### Calculated band gaps of crystals of space group Cmmm that contain oxygen

We report the band gaps of 11 crystals of space group Cmmm that contain oxygen. The values were obtained from B3LYP calculations in VASP. Before these calculations, the structures were relaxed with PBEsol, which is a different method. Unlike the other columns, the mean atomic mass was not calculated but taken from the formula.

```
crystal     band gap (eV)  mean atomic mass (u)
Ba3HfSn2O9          4.229                 64.79
ZrHf3O8             5.759                 62.89
Hf3TiO8             4.480                 59.28
HfSiO4              3.922                 45.10
GeSnO4              3.073                 42.56
SnSiO4              4.306                 35.13
ZrTiO4              3.894                 33.85
ZrSiO4              3.465                 30.55
ZrTi3O8             3.711                 30.23
TiSiO4              2.994                 23.32
TiSi3O8             3.856                 21.68
```

Crystals with a larger band gap tend to have a higher mean atomic mass as well. A departure from this pattern appears for TiSi3O8 and GeSnO4. The band gap is larger for TiSi3O8 (3.856 eV) than for GeSnO4 (3.073 eV), yet the mean atomic mass is lower for TiSi3O8 (21.68 u) than for GeSnO4 (42.56 u). ZrHf3O8 shows the largest band gap, 5.759 eV. At the other end, TiSiO4 has the smallest band gap, 2.994 eV. Along TiSiO4 2.994 eV, ZrSiO4 3.465 eV, HfSiO4 3.922 eV, where only one element changes down a group, each step raises the band gap.